I calculated the maximum shift of a host atom and defect formation energy of 9 boron interstitials with PET-MAD-S 1.6, using UPET, and the values are collected in the table below.

| crystal | crystal structure | defect | max. shift of a host atom (Å) | defect formation energy (eV) |
|---|---|---|---|---|
| ZrMo2 | cubic Laves | B interstitial, cell of 25 atoms | 0.64 | 0.642 |
| CaPt2 | cubic Laves | B interstitial, cell of 25 atoms | 0.51 | 1.528 |
| W2MoN3 | P-6m2 | B interstitial, cell of 25 atoms | 1.59 | 1.770 |
| Li | fcc | B interstitial, cell of 37 atoms | 0.68 | 1.946 |
| TiSe | NiAs type | B interstitial, cell of 37 atoms | 0.24 | 2.366 |
| TiNbB2 | Amm2 | B interstitial, cell of 29 atoms | 0.42 | 2.535 |
| PtRh5B6 | R32 | B interstitial, cell of 25 atoms | 0.10 | 2.696 |
| OsB2 | Pmmn | B interstitial, cell of 25 atoms | 0.07 | 3.661 |
| Zr3CN2 | P-3m1 | B interstitial, cell of 25 atoms | 0.49 | 3.681 |

There is a loose tendency for crystals with a larger maximum shift of a host atom to have a lower defect formation energy. An exception I noticed is the B interstitial in W2MoN3: its maximum shift of a host atom of 1.59 Å is above the 0.64 Å of the B interstitial in ZrMo2, but its defect formation energy, 1.770 eV, is higher than the 0.642 eV I get for the B interstitial in ZrMo2. For the 3 crystals that contain boron I get a mean maximum shift of a host atom of 0.20 Å, against 0.69 Å for all the others. All defects here are neutral. I computed their energies with atoms exchanged with the pure elements.